**The band gaps of crystals that contain germanium**

The numbers below are calculated, not measured: band gaps for 15 crystals that contain germanium, obtained with MS2 in VASP. The crystal structures were relaxed beforehand, with PBE. A note on the mass column. No calculation is needed for it. It comes from the chemical formula alone.

| crystal | structure | band gap (eV) | mean atomic mass (u) |
|---|---|---|---|
| CoNiSi4Ge2 | Pm | 0.000 | 46.9 |
| GeTe | R3m | 0.561 | 100.1 |
| PtGe | wurtzite | 0.000 | 133.9 |
| Pt2SiGe | Pmc2_1 | 0.000 | 122.7 |
| Si5GeN8 | Pm | 4.316 | 23.2 |
| SiGe3O8 | P2/m | 2.188 | 31.2 |
| ZrNbGeO6 | P3m1 | 0.000 | 39.2 |
| CoRuSiGe | P4mm | 0.000 | 65.2 |
| Mg4SiGe | R-3m | 0.362 | 33.0 |
| ZrHfGe2S8 | P2 | 1.594 | 56.0 |
| GeSnO4 | P2_1/c | 1.065 | 42.6 |
| Si3Ge3N8 | Pm | 3.395 | 29.6 |
| ZnGeO3 | R-3 | 2.239 | 37.2 |
| CoNi3Ge4 | R3 | 0.000 | 65.7 |
| Si2GeN4 | P2_1/m | 3.714 | 26.4 |

Now compare mean atomic mass and band gap. Crystals with a higher mean atomic mass mostly have a smaller band gap. This is a tendency, not a strict rule. Here is a case that breaks the rule. GeTe has a mean atomic mass of 100.1 u, ZrNbGeO6 one of 39.2 u. So the mean atomic mass is higher for GeTe. Its band gap is 0.561 eV, though, and that is larger than 0.000 eV for ZrNbGeO6. In this table, 3 crystals contain nitrogen. Their mean band gap is 3.808 eV. The remaining crystals average 0.667 eV.